### Calculated formation energy, density, effective electron mass and mean nearest-neighbour distance for crystals of space group R-3m

For 8 crystals of space group R-3m, the formation energy, density, effective electron mass and mean nearest-neighbour distance were calculated with PBE, using Quantum ESPRESSO 7.5. The results are collected in the table that follows.

| crystal | formation energy (eV/atom) | density (g/cm³) | electron mass (mₑ) | mean nearest-neighbour distance (Å) |
|---|---|---|---|---|
| LiCuH2 | −0.1165 | 3.327 | 0.2 | 1.63 |
| Ba2HgB2O6 | −2.2239 | 6.146 | 0.4 | 1.74 |
| Li2NbCo3O8 | −1.6888 | 4.967 | 1.4 | 1.93 |
| CuSbF4 | −1.6589 | 5.084 | 1.1 | 2.27 |
| Cs2Ga2SO3 | −1.5061 | 4.399 | 0.2 | 2.33 |
| Y4GaN5 | −1.3216 | 5.975 | 0.3 | 2.38 |
| YInN2 | −0.7202 | 6.961 | 0.2 | 2.40 |
| NaYSe2 | −1.7229 | 4.300 | 0.5 | 2.92 |

A larger effective electron mass usually goes along with a lower formation energy, although the pattern is not strict. One departure from the rule concerns Li2NbCo3O8 and Ba2HgB2O6. Although Li2NbCo3O8 has the larger effective electron mass (1.4 mₑ, compared with 0.4 mₑ), its formation energy of −1.6888 eV/atom is higher than the −2.2239 eV/atom of Ba2HgB2O6.